## Computed maximum zone-centre phonon frequency without LO shift, minimum optical phonon frequency, mean nearest-neighbour distance and density for crystals that contain tellurium

Values for maximum zone-centre phonon frequency without LO shift, minimum optical phonon frequency, mean nearest-neighbour distance and density of 12 crystals that contain tellurium come from PET-MAD-S 1.6 calculations run in UPET.

\begin{tabular}{lrrrrr}
\hline
crystal & structure & max. phonon at Γ, no LO shift (cm⁻¹) & min. optical phonon at Γ (cm⁻¹) & mean nearest-neighbour distance (Å) & density (g/cm³) \\
\hline
Sr3Te2O9 & R-3c & 760 & -96 & 2.089 & 5.72 \\
LiAuTe & P6\_3/mmc & 201 & -88 & 2.881 & 7.66 \\
Pb5Te2Se2S & Imm2 & 178 & -77 & 3.080 & 7.87 \\
In5Te3S2 & I4/mmm & 198 & -63 & 2.871 & 6.22 \\
Cd6TeSe2S3 & P4/mmm & 221 & -47 & 2.756 & 6.48 \\
Hg4TeSeS2 & P3m1 & 269 & 13 & 2.618 & 7.61 \\
Cd5HgTeSe5 & Cm & 186 & 23 & 2.673 & 5.92 \\
Zn4Te2SeS & P3m1 & 302 & 39 & 2.473 & 5.26 \\
MgZnTe2 & R3m & 272 & 43 & 2.686 & 4.62 \\
MgHfCu2Te4 & I-4 & 241 & 45 & 2.641 & 5.86 \\
MgPb2TeSe2 & P-3m1 & 219 & 46 & 2.990 & 7.13 \\
GaCuTeSe & I2\_12\_12\_1 & 218 & 57 & 2.474 & 5.74 \\
\hline
\end{tabular}

Crystals with a larger mean nearest-neighbour distance mostly have a higher density too. One exception is In5Te3S2. Its mean nearest-neighbour distance is larger than that of Hg4TeSeS2 (2.871 Å vs 2.618 Å), but its density is lower (6.22 g/cm³ vs 7.61 g/cm³). MgZnTe2 is likewise an exception. Compared with GaCuTeSe, it has the larger mean nearest-neighbour distance (2.686 Å against 2.474 Å), while its density (4.62 g/cm³) is lower than that of GaCuTeSe (5.74 g/cm³). The highest density belongs to Pb5Te2Se2S (7.87 g/cm³) and the lowest to MgZnTe2 (4.62 g/cm³). Hg4TeSeS2 and MgHfCu2Te4 have nearly the same mean nearest-neighbour distance (2.618 Å, 2.641 Å) but clearly different density: 7.61 g/cm³ vs 5.86 g/cm³.

The negative values here mark imaginary phonon frequencies, and those mean the structure isn't stable in this form. These results say nothing about whether each crystal can be synthesised, and a few of them exist only on paper.